The table lists the maximum atomic spin moment and gap between filled and empty levels of 7 point defects in crystals that contain fluorine, calculated with PBE+D3 in CP2K 2026.2. The calculations start from structures already relaxed with PBEsol.

| crystal | crystal structure | defect | max. spin moment of an atom (μB) | gap between filled and empty levels (eV) |
|---|---|---|---|---|
| KAlF4 | P4/mbm | F interstitial, cell of 25 atoms | 0.60 | 1.62 |
| RbBF4 | Cmcm | Zn-doped, cell of 36 atoms | 0.21 | 0.83 |
| KLuF4 | R-3m | Lu vacancy, cell of 23 atoms | 0.58 | 0.55 |
| KF | rock salt | F vacancy, cell of 31 atoms | 0.13 | 0.30 |
| Li4NF | I4_1/a | F interstitial, cell of 25 atoms | 0.37 | 0.00 |
| MgCdF4 | Cmmm | Mg vacancy, +1.5% biaxial strain in the (010) plane, cell of 23 atoms | 0.00 | 0.00 |
| CaF2 | fluorite | S-doped, cell of 48 atoms | 0.85 | 0.00 |

The table reveals no clear link between the gap between filled and empty levels and the maximum atomic spin moment.